The band gap and effective electron mass given here for 14 crystals that contain strontium came from mBJ calculations run in VASP. The crystal structures had been relaxed with r2SCAN before these calculations.

```
crystal,structure,band gap (eV),electron mass (mₑ)
Sr3HfPb2O9,Cmmm,1.4,0.248
Sr2Ca2As2O,I4/mmm,1.9,0.389
Sr3ZrTi2O9,Cmmm,3.1,0.851
Sr2NiWO6,I4/m,3.2,2.117
NaSrHfNbO6,F-43m,3.6,0.679
Sr2HfPbO6,Fm-3m,3.9,0.434
Ba3SrTaNbO9,P3m1,4.1,1.224
Sr2SnO4,I4/mmm,4.5,0.447
Sr2ZrHfO6,P4/mmm,4.5,0.629
SrHfAl2O6,I-42m,4.8,1.134
BaSr2Hf3O9,P-3m1,5.2,0.556
SrHfO3,cubic perovskite,5.3,0.558
Sr3Nb2O8,R-3m,5.6,1.924
Sr2HfSnO6,Fm-3m,5.7,0.410
```

At the two ends of the range of band gap stood Sr2HfSnO6 with 5.7 eV and Sr3HfPb2O9 with 1.4 eV. The table showed no evident trend linking the effective electron mass to the band gap.